We used the unnamed code with r2SCAN to calculate the substitution energy and distance to the site's neighbours of 16 point defects in crystals that contain tantalum. The table shows the values.

| crystal | crystal structure | defect | substitution energy (eV) | mean distance to neighbours (Å) |
|---|---|---|---|---|
| TaGe2 | P6_222 | Sb-doped, cell of 27 atoms | 0.991 | 2.8615 |
| Mg2TaPt3 | P4/mmm | Cd-doped, cell of 24 atoms | 0.909 | 2.8447 |
| TaPd3 | I4/mmm | Nb-doped, cell of 36 atoms | 0.163 | 2.7862 |
| TaAs | I4_1md | Bi-doped, cell of 36 atoms | 3.131 | 2.7535 |
| Ta2NbP3 | Amm2 | W-doped, cell of 30 atoms | 0.977 | 2.5016 |
| TaNbMo4P6 | Cm | S-doped, cell of 24 atoms | 0.278 | 2.4859 |
| TaNO | P2_1/c | As-doped, cell of 24 atoms | 9.159 | 2.3337 |
| Ta4NbC4 | I4/m | N-doped, cell of 36 atoms | −0.723 | 2.2241 |
| TaN | WC type | Mo-doped, cell of 36 atoms | 1.653 | 2.2221 |
| TaNbN2 | Imm2 | C-doped, cell of 32 atoms | 1.823 | 2.2204 |
| Ta6C2N | P312 | B-doped, cell of 27 atoms | 0.764 | 2.2050 |
| TiTaC2 | R-3m | V-doped, cell of 32 atoms | 0.555 | 2.1690 |
| Mg2TaN3 | C2/m | Mo-doped, cell of 36 atoms | 3.116 | 2.1110 |
| TaSiC2 | P3m1 | N-doped, cell of 48 atoms | −1.000 | 1.9698 |
| Ta2O5 | C2/c | Ir-doped, cell of 28 atoms | 9.013 | 1.9678 |
| Ba4Ta2O9 | P6_3/m | Nb-doped, cell of 30 atoms | 0.635 | 1.8823 |

Across the table, the distance to the site's neighbours does not predict the substitution energy in any clear way. N-doped TaSiC2 and Ir-doped Ta2O5 have nearly the same distance to the site's neighbours, 1.9698 Å and 1.9678 Å. Their substitution energies differ clearly, −1.000 eV against 9.013 eV.

Defect energies are given for neutral defects, with atoms exchanged with the pure elements.